Using Quantum ESPRESSO 7.5 with PBE+U, we computed the lattice parameter a and minimum direct gap of 9 crystals of space group P4mm. The table summarizes the results.

```
crystal     a (Å)  minimum direct gap (eV)
BaTiO3     4.0270                    2.517
BaSrTi2O6  3.9870                    2.543
SrTiO3     3.9575                    2.617
Ba2TiSnO6  5.7959                    2.631
SrTi2PbO6  3.9538                    2.662
HfPbO3     4.1582                    2.679
HfTiPb2O6  5.7035                    2.873
PbTiO3     3.8568                    2.896
NaTi2BiO6  5.4088                    2.946
```

Of all entries, Ba2TiSnO6 has the largest lattice parameter a, at 5.7959 Å, and PbTiO3 the smallest, at 3.8568 Å. In this table, minimum direct gap and lattice parameter a show no clear relation. Mean lattice parameter a: 3.9661 Å for the 3 crystals that contain strontium, 4.8250 Å for the others. With almost equal minimum direct gaps, 2.617 eV for SrTiO3 and 2.631 eV for Ba2TiSnO6, the two still differ clearly in lattice parameter a: 3.9575 Å against 5.7959 Å.